Crystals that contain arsenic, calculated volume per atom, minimum optical phonon frequency and band gap

8 crystals that contain arsenic. Columns: volume per atom, minimum optical phonon frequency and band gap. Values calculated with r2SCAN+rVV10, run in the unnamed code.

```
crystal             volume per atom (Å³)  min. optical phonon at Γ (cm⁻¹)  band gap (eV)
PbAs2Te2O2 (R-3m)                   21.1                          -170.25          0.745
SbAs3Te3Se3 (Pm)                    27.4                           -38.65          0.186
Bi5AsTe3Se3 (P3m1)                  31.0                            16.04          0.000
GaAsP2Te6 (R3)                      30.3                            30.36          0.320
As2Te3 (C2/m)                       29.2                            38.63          0.533
InAs (wurtzite)                     28.1                            40.07          0.180
As2Se3 (C2/m)                       24.2                            45.10          0.784
As2S3 (C2/m)                        21.8                            58.59          0.990
```

Of all entries, As2S3 has the largest band gap and Bi5AsTe3Se3 the smallest (0.990 eV and 0.000 eV). In most rows a larger volume per atom goes with a smaller band gap.

GaAsP2Te6 vs InAs: the volume per atom of GaAsP2Te6 is larger (30.3 Å³ vs 28.1 Å³), its band gap larger (0.320 eV vs 0.180 eV). Contrary to the trend. Down the group, band gap falls at each step: As2S3 0.990 eV, As2Se3 0.784 eV, As2Te3 0.533 eV.

Phonon table: frequencies listed as negative are imaginary. Any imaginary frequency means the structure is unstable in this form.